A table of crystals of space group I-4m2 with elastic constant C44 and shear modulus

The elastic constant C44 and shear modulus below are computed values. We got them with PET-MAD-S 1.6 in UPET, for 13 crystals of space group I-4m2.

```
crystal     C44 (GPa)  shear modulus (GPa)
AlCuAu2            19                 22.5
Sn4Pb              22                 16.2
Cd5TeSe4           22                 15.6
Mg3Hg2S5           27                 17.7
In3SbAs2           32                 23.3
Al2GaSb3           35                 26.7
Al2InSb2As         36                 27.3
AlGa2Sb3           36                 27.5
Ga2CuAsS2          48                 35.7
TiGaAgRu           69                 46.3
GaIn2N3           100                 69.2
Ga2InN3           120                 86.1
Si4SnC5           188                151.7
```

Which crystal has the highest elastic constant C44? That's Si4SnC5, at 188 GPa. The lowest belongs to AlCuAu2, at 19 GPa. Now compare the elastic constant C44 with the shear modulus. A higher elastic constant C44 mostly comes with a higher shear modulus. Here's an exception. The elastic constant C44 of Sn4Pb, 22 GPa, is higher than the 19 GPa of AlCuAu2. Even so, the shear modulus of Sn4Pb is lower: 16.2 GPa, where AlCuAu2 has 22.5 GPa.